### Data brief on crystals of space group Cm: mean nearest-neighbour distance, effective hole mass and effective electron mass

The table lists 9 crystals of space group Cm with their mean nearest-neighbour distance, effective hole mass and effective electron mass. I calculated all values with PBE in the unnamed code.

```
crystal	mean nearest-neighbour distance (Å)	hole mass (mₑ)	electron mass (mₑ)
Cd7HgSe2S6	2.582	0.2	0.084
SiGe2Sn3N8	1.981	0.8	0.130
Ge2Pb2TeSe3	2.762	0.4	0.293
Ca2Mg4As3N	2.483	0.3	0.157
Zn4CdSe2S3	2.401	0.3	0.124
Sc3AlGa2N6	1.987	0.8	0.323
Sc2GeSnTe5	2.884	0.2	0.669
HfSi2SnO8	1.836	4.1	0.489
Si3Ge2SnN8	1.891	0.8	0.327
```

I see a tendency for a larger effective hole mass to go with a smaller mean nearest-neighbour distance. It is not without exceptions. Ge2Pb2TeSe3 and Ca2Mg4As3N do not fit the tendency. With 0.4 mₑ against 0.3 mₑ, Ge2Pb2TeSe3 has the larger effective hole mass, while its mean nearest-neighbour distance of 2.762 Å is larger than the 2.483 Å of Ca2Mg4As3N. Of all entries, Sc2GeSnTe5 shows the largest mean nearest-neighbour distance, 2.884 Å. At the other end is HfSi2SnO8, with 1.836 Å.